Computed with SevenNet-l3i5+D3(BJ) (SevenNet 0.13.0): density and volume per atom for 18 crystals of two elements. Mean atomic mass comes straight from the formula, not from the calculations.

| crystal | structure | density (g/cm³) | volume per atom (Å³) | mean atomic mass (u) |
|---|---|---|---|---|
| Li3N | P6/mmm | 1.363 | 10.60 | 9 |
| HS | P4_12_12 | 1.804 | 15.22 | 17 |
| TiO2 | R32 | 1.911 | 23.13 | 27 |
| AlP | zinc blende | 2.382 | 20.20 | 29 |
| S3Cl2 | P2_1/c | 2.426 | 22.87 | 33 |
| BeO | zinc blende | 3.044 | 6.82 | 13 |
| TiS3 | P2_1/m | 3.390 | 17.64 | 36 |
| SnS2 | I-42d | 3.768 | 26.86 | 61 |
| BaCl2 | P-62m | 3.938 | 29.27 | 69 |
| As2S3 | C2/m | 4.044 | 20.20 | 49 |
| SnS2 | P6_3mc | 4.424 | 22.88 | 61 |
| GeP | C2/m | 4.545 | 18.93 | 52 |
| SnSe2 | I-42d | 4.978 | 30.76 | 92 |
| BeTe | zinc blende | 5.216 | 21.75 | 68 |
| As2Se3 | C2/m | 5.569 | 23.06 | 77 |
| InSe | C2/m | 6.111 | 26.33 | 97 |
| HfS2 | P6_3mc | 6.129 | 21.91 | 81 |
| As2Te3 | C2/m | 6.438 | 27.48 | 107 |

SnSe2 tops the table in volume per atom with 30.76 Å³, while BeO sits at the bottom with 6.82 Å³. Where the mean atomic mass is higher, the volume per atom is mostly larger as well. Compare GeP and TiO2: the mean atomic mass of GeP is higher (52 u against 27 u), while its volume per atom is smaller (18.93 Å³ against 23.13 Å³). As2S3 20.20 Å³, As2Se3 23.06 Å³, As2Te3 27.48 Å³: the volume per atom increases at each step down the group. Mean volume per atom: 26.83 Å³ for the 3 crystals that contain tin, 20.36 Å³ for the others.